The minimum direct gaps were calculated for 7 crystals of space group P3_121. The method is G0W0@PBE. The program is VASP. Relaxation of the structures was done earlier, with PBE. The column for mean atomic mass follows directly from each formula.

| crystal | mean atomic mass (u) | minimum direct gap (eV) |
|---|---|---|
| Te | 127.6 | 0.474 |
| BeBr2 | 56.3 | 7.377 |
| SnO2 | 50.2 | 3.423 |
| GeO2 | 34.9 | 5.779 |
| S | 32.1 | 4.396 |
| SiO2 | 20.0 | 9.067 |
| BeF2 | 15.7 | 12.948 |

The largest value of the minimum direct gap is 12.948 eV, for BeF2. The smallest is 0.474 eV, for Te. The mean atomic mass and the minimum direct gap tend to move in opposite directions. A higher mean atomic mass mostly goes with a smaller minimum direct gap. The tendency does not hold for BeBr2 and S. The mean atomic mass of BeBr2 is higher (56.3 u, against 32.1 u for S). Its minimum direct gap is larger (7.377 eV, against 4.396 eV).